Computed minimum direct gap, electron affinity and ionisation energy of selected single layers

For 7 single layers, the minimum direct gap, electron affinity and ionisation energy given here were calculated with TPSS, using VASP. The calculations start from structures that had been relaxed beforehand with PBE.

| crystal | minimum direct gap (eV) | electron affinity (eV) | ionisation energy (eV) |
|---|---|---|---|
| CaMgCl4 | 5.86 | 2.492 | 8.296 |
| MgCdCl4 | 4.47 | 3.595 | 8.049 |
| PtSnS4 | 1.87 | 4.840 | 6.223 |
| Bi4Se3S3 | 1.45 | 4.490 | 5.841 |
| AlInCdSe4 | 0.66 | 4.413 | 5.041 |
| AlInCdTe4 | 0.52 | 4.157 | 4.559 |
| InSbTe2Se | 0.18 | 4.893 | 5.074 |

Among these crystals, CaMgCl4 has the largest minimum direct gap, at 5.86 eV, and InSbTe2Se the smallest, at 0.18 eV. As a rule, though with some exceptions, the crystals with the higher ionisation energies also have the larger minimum direct gaps. Not every pair follows the pattern. For InSbTe2Se and AlInCdSe4, the ionisation energies are 5.074 eV and 5.041 eV, so InSbTe2Se has the higher ionisation energy, yet the minimum direct gaps are 0.18 eV and 0.66 eV, and the minimum direct gap of InSbTe2Se is the smaller one. Among the 3 crystals that contain indium, the minimum direct gap averages 0.45 eV, while the others average 3.41 eV.